Effective hole mass, band gap and effective electron mass in a set of crystals of three elements

We used VASP 6.6.1 with TPSS to calculate the effective hole mass, band gap and effective electron mass of 7 crystals of three elements. The table shows what came out. Before these calculations, the crystal structures had been relaxed with r2SCAN+rVV10.

| crystal | structure | hole mass (mₑ) | band gap (eV) | electron mass (mₑ) |
|---|---|---|---|---|
| InB2N3 | Cmcm | 0.56 | 0.772 | 0.432 |
| GaB2N3 | Cmcm | 0.80 | 2.533 | 0.517 |
| B3PN2 | R32 | 0.88 | 1.772 | 1.127 |
| B3AsN2 | R32 | 1.03 | 1.094 | 0.847 |
| ScBN2 | Pmm2 | 1.13 | 0.401 | 0.529 |
| B3SbN2 | R32 | 1.51 | 0.433 | 0.856 |
| AlBN2 | Pmm2 | 1.65 | 2.735 | 0.466 |

AlBN2 comes out with the largest band gap in the table, 2.735 eV, while ScBN2 has the smallest, 0.401 eV. Knowing the band gap of a crystal in this table does not tell us much about its effective electron mass. We can follow a single element down its group in B3PN2 1.772 eV, B3AsN2 1.094 eV, B3SbN2 0.433 eV. The band gap decreases at each step.